The table lists density of states near the Fermi level and defect formation energy for 11 point defects in crystals that contain titanium. All values were calculated with PBEsol in GPAW.

| crystal | crystal structure | defect | DOS within 0.4 eV of the Fermi level (states/eV per atom) | defect formation energy (eV) |
|---|---|---|---|---|
| TiTaAlC | P-3m1 | Al-on-C antisite (next to 6 Ti), cell of 32 atoms | 0.39 | 6.00 |
| Ti2Si3Ge | C2 | Si-on-Ti antisite (next to 3 Ge and 7 Si), cell of 36 atoms | 0.39 | 4.17 |
| TiP | P6_3/mmc | P vacancy (site 2 of 2), cell of 31 atoms | 0.54 | 3.69 |
| Ti2AlMo | Heusler | Al vacancy, cell of 31 atoms | 0.81 | 2.97 |
| HfTiCN | R3m | N vacancy, cell of 27 atoms | 0.27 | 2.89 |
| Ti2SiGe | P-6m2 | Si vacancy, cell of 35 atoms | 0.68 | 2.66 |
| TiSi2 | Cmcm | B interstitial, cell of 31 atoms | 0.32 | 2.47 |
| ZrTiPTe2 | – | Te vacancy (next to 3 Ti), sheet, cell of 34 atoms | 0.48 | 1.78 |
| Ti2TaNbSi8 | Cm | Nb-on-Ti antisite, cell of 24 atoms | 0.42 | 0.62 |
| TiAl2Cu | P4/mmm | Al-on-Ti antisite, cell of 32 atoms | 0.43 | 0.40 |
| Ti5Ge3 | P6_3/mcm | C interstitial, cell of 33 atoms | 0.70 | -2.20 |

In this table, the defect formation energy does not clearly track the density of states near the Fermi level. At 0.81 states/eV per atom, the density of states near the Fermi level of the Al vacancy in Ti2AlMo is the highest here. The density of states near the Fermi level of the N vacancy in HfTiCN, 0.27 states/eV per atom, is the lowest.

Each defect is neutral. Its energy assumes atoms are exchanged with the pure elements.